Crystals of space group P2 that contain tin: formation energy and band gap

The formation energy and band gap given here for 12 crystals of space group P2 that contain tin are computed values. They come from PBEsol calculations carried out with Quantum ESPRESSO 7.5.

| crystal | formation energy (eV/atom) | band gap (eV) |
|---|---|---|
| VSn3O8 | -1.867 | 0.00 |
| SiGeSnO6 | -1.912 | 2.93 |
| Si3SnO8 | -2.421 | 3.75 |
| Ge3SnO8 | -1.707 | 1.64 |
| HfSiSnO6 | -2.477 | 3.51 |
| SiGe2SnO8 | -1.924 | 2.20 |
| TiSn3O8 | -2.073 | 2.41 |
| HfSiGeSnSe8 | -0.395 | 0.00 |
| GeSn | 0.098 | 0.00 |
| HfSiGeSnO8 | -2.435 | 2.48 |
| Si2GeSnO8 | -2.171 | 2.87 |
| ZrSn3O8 | -2.165 | 2.35 |

Averaged over the 7 crystals that contain silicon, the band gap is 2.53 eV. Averaged over the rest, it is 1.28 eV. The formation energy generally decreases with increasing band gap. This holds for most, though not necessarily all, of the crystals. The trend does not hold for SiGeSnO6 and ZrSn3O8. SiGeSnO6 has a larger band gap than ZrSn3O8 (2.93 eV and 2.35 eV). Its formation energy of -1.912 eV/atom is still higher than the -2.165 eV/atom of ZrSn3O8. Band gaps calculated with PBEsol are usually smaller than measured ones.